What we had here were 7 films with (001) faces that contain oxygen, and for each of them we calculated the minimum direct gap and ionisation energy with LDA, using CP2K. The geometries came from an earlier relaxation with r2SCAN.

| crystal | crystal structure | film | minimum direct gap (eV) | ionisation energy (eV) |
|---|---|---|---|---|
| CaTiO3(001) | Pnma | 5.3 Å | 3.00 | 6.282 |
| ScGaO3(001) | Pnma | 7.5 Å | 2.77 | 6.919 |
| Al2Ga2GeO8(001) | C2/m | 22.9 Å | 1.45 | 7.033 |
| Ga2O3(001) | C2/m | 22.6 Å | 1.08 | 7.158 |
| TiO2(001) | C2/m | 18.8 Å | 2.69 | 7.247 |
| CaMoO4(001) | I4_1/a | 5.7 Å | 3.54 | 7.663 |
| NaIO4(001) | I4_1/a | 8.5 Å | 2.52 | 8.374 |

Between minimum direct gap and ionisation energy we found no clear relation in this table. Of all the crystals, NaIO4(001) had the highest ionisation energy, 8.374 eV, and CaTiO3(001) had the lowest ionisation energy, 6.282 eV.